We take 7 point defects in crystals that contain chlorine and compare their maximum shift of a host atom, gap between filled and empty levels and outward shift of the neighbours, calculated with PBEsol using VASP 6.6.1.

| crystal | crystal structure | defect | max. shift of a host atom (Å) | gap between filled and empty levels (eV) | mean outward shift of neighbours (Å) |
|---|---|---|---|---|---|
| RbCl | rock salt | Cl vacancy, cell of 31 atoms | 0.03 | 0.15 | 0.0 |
| CsAuCl3 | I4/mmm | Cs vacancy, cell of 29 atoms | 0.13 | 0.00 | 0.0 |
| Sr2NCl | R-3m | Cl vacancy, +1% biaxial strain in the (0001) plane, cell of 27 atoms | 0.01 | 0.40 | 0.0 |
| Mg4AsBr3Cl2 | P-62m | Br-on-Cl antisite, cell of 30 atoms | 0.11 | 1.98 | 0.1 |
| Na6BrClO2 | Fm-3m | Br-on-Cl antisite, cell of 40 atoms | 0.02 | 1.98 | 0.0 |
| BaCSNCl | P2_1/m | S vacancy, cell of 29 atoms | 0.67 | 4.12 | -0.2 |
| Cs3P2Cl9 | P-3m1 | Cs vacancy (site 2 of 2), cell of 27 atoms | 0.16 | 0.00 | 0.0 |

Plot outward shift of the neighbours against gap between filled and empty levels for this set and you get a scatter without an obvious trend.